This table gives change in volume per atom and distance to the site's neighbours for 8 point defects in crystals that contain gallium. They were computed in UPET at the PET-OMat-S level.

\begin{tabular}{lrrrr}
\hline
crystal & crystal structure & defect & change in volume (\%) & mean distance to neighbours (Å) \\
\hline
GaAlN2 & P-4m2 & 6.25\% O & -0.1 & 1.983 \\
Ga2In2AsN3 & R3m & Zn-doped, cell of 32 atoms & -2.1 & 2.106 \\
Ga2AsP & P-4m2 & 25\% N & -6.0 & 2.120 \\
Na2Ga2Se3 & C2/m & S-doped, cell of 28 atoms & -1.1 & 2.372 \\
GaIn4P5 & R3m & 6.67\% Si & 0.4 & 2.513 \\
Ga3In2Sb5 & Imm2 & 20\% Ge & -4.7 & 2.527 \\
AlGaIn2Sb4 & P-4m2 & 6.25\% Sn & 0.0 & 2.745 \\
AlGa & R-3m & Si-doped, cell of 32 atoms & -0.9 & 2.882 \\
\hline
\end{tabular}

The change in volume per atom is largest for GaIn4P5 with 6.67% Si (0.4 %) and smallest for Ga2AsP with 25% N (−6.0 %). The change in volume per atom and the distance to the site's neighbours show no clear relation in this table. The 3 crystals that contain aluminium have a mean change in volume per atom of −0.3 %, the others one of −2.7 %.